The table below lists the maximum shift of a host atom, maximum gap near the Fermi level and outward shift of the neighbours of 8 point defects in crystals that contain cadmium, calculated with PBE in the unnamed code.

| crystal | crystal structure | defect | max. shift of a host atom (Å) | max. gap near the Fermi level (eV) | mean outward shift of neighbours (Å) |
|---|---|---|---|---|---|
| MgCdSe2 | R3m | Cd-on-Mg antisite, cell of 28 atoms | 0.08 | 1.2 | 0.07 |
| Mg2ZnCd4HgTe8 | Imm2 | Zn-on-Mg antisite (site 1 of 2), cell of 32 atoms | 0.10 | 0.6 | -0.10 |
| Zn4Cd3HgSe8 | R3m | Zn vacancy (site 2 of 2), cell of 31 atoms | 0.30 | 0.5 | -0.06 |
| Zn2CdSe3 | P3m1 | Cd-on-Zn antisite (site 4 of 4), cell of 48 atoms | 0.15 | 0.7 | 0.14 |
| Ga2CdSe4 | I-4 | Cd-on-Ga antisite (site 2 of 2), cell of 35 atoms | 0.20 | 1.3 | 0.20 |
| MgZnCdTe3 | P3m1 | Zn-on-Cd antisite, cell of 24 atoms | 0.15 | 1.0 | -0.14 |
| MgCdSeS | P3m1 | S-on-Se antisite, cell of 36 atoms | 0.12 | 1.4 | -0.09 |
| Zn3CdSeS3 | Cm | Zn-on-Cd antisite, +1.6% biaxial strain in the (001) plane, cell of 32 atoms | 0.16 | 1.4 | -0.14 |

The maximum shift of a host atom ranges from 0.08 Å for the Cd-on-Mg antisite in MgCdSe2 to 0.30 Å for the Zn vacancy in Zn4Cd3HgSe8. For the crystals listed, the outward shift of the neighbours gives no reliable indication of the maximum shift of a host atom.